## Crystals of space group P1 that contain nitrogen: band gaps

For 20 crystals of space group P1 that contain nitrogen, we worked out the band gaps. The method was PBE, and the program was CP2K. The table shows the values. Before these calculations, the structures had been relaxed with a different method, PBEsol. Unlike the other columns, the mean atomic mass is not calculated. It is taken from the formula.

| crystal | band gap (eV) | mean atomic mass (u) |
|---|---|---|
| TaNbN | 0.0 | 96 |
| Ga3In2AsN4 | 0.3 | 57 |
| ScGa4In3N8 | 1.1 | 49 |
| ZrHf2Si3N8 | 2.7 | 46 |
| AlGa3In2N6 | 1.4 | 46 |
| ScGa2InN4 | 1.7 | 44 |
| Sc3Ga4InN8 | 2.2 | 40 |
| Zr2HfSi3N8 | 2.6 | 40 |
| Al3GaIn2N6 | 2.1 | 39 |
| YAlGaN3 | 2.4 | 38 |
| Mg4HfSi2SnN8 | 2.8 | 35 |
| Sc2Al2GaInN6 | 2.0 | 34 |
| Mg4SiGeSn2N8 | 2.1 | 34 |
| Mg4Si2GeSnN8 | 3.0 | 29 |
| Ti2SiGeN4O2 | 2.4 | 28 |
| SiGe2CN4O2 | 3.7 | 27 |
| Al3InB2N6 | 3.3 | 25 |
| Mg3ZnSi4N8 | 3.8 | 23 |
| Al3GaB2N6 | 4.5 | 21 |
| ScAl3B2N6 | 2.7 | 19 |

In the table, the band gap ranges from 0.0 eV for TaNbN to 4.5 eV for Al3GaB2N6. So Al3GaB2N6 has the largest band gap and TaNbN the smallest band gap. There is a trend in the table. Crystals with a higher mean atomic mass tend to have a smaller band gap. Compare ZrHf2Si3N8 with Sc2Al2GaInN6. The mean atomic mass is higher for ZrHf2Si3N8 (46 u) than for Sc2Al2GaInN6 (34 u). But the band gap of ZrHf2Si3N8 (2.7 eV) is larger than that of Sc2Al2GaInN6 (2.0 eV).